Results for films with (0001) faces: density of states near the Fermi level, work function and mean nearest-neighbour distance

For this report I calculated the density of states near the Fermi level, work function and mean nearest-neighbour distance of 13 films with (0001) faces with PBE, using VASP, and the results are collected in the table.

```
crystal      crystal structure                     film  DOS within 0.2 eV of the Fermi level (states/eV per atom)  work function (eV)  mean nearest-neighbour distance (Å)
Mg3Au(0001)           P6_3/mmc                   17.2 Å                                                        0.3               3.294                                 2.77
Lu(0001)                   hcp                   13.7 Å                                                        2.3               3.333                                 3.38
Zr(0001)                P6/mmm                    8.4 Å                                                        1.4               3.418                                 2.99
In(0001)                  R-3m                   14.2 Å                                                        0.5               3.856                                 3.35
LuHf(0001)                   –  11 Å, Hf at the surface                                                        2.1               3.989                                 3.13
Ag(0001)                   hcp                    9.7 Å                                                        0.3               4.449                                 2.92
Ag2Au(0001)          CdI2 type                   14.5 Å                                                        0.3               4.570                                 2.92
Tc(0001)                   hcp                    8.8 Å                                                        0.7               4.655                                 2.59
Ti2Nb(0001)                  –  14 Å, Nb at the surface                                                        1.7               4.748                                 2.88
RuMo(0001)                   –   9 Å, Mo at the surface                                                        0.9               4.948                                 2.64
Co(0001)                   hcp                    6.0 Å                                                        1.2               4.971                                 2.45
Rh3Mo(0001)           P6_3/mmc                    8.7 Å                                                        1.3               5.122                                 2.60
TcW(0001)                    –    9 Å, W at the surface                                                        1.2               5.214                                 2.70
```

As far as this table shows, the mean nearest-neighbour distance does not follow the density of states near the Fermi level in any obvious way.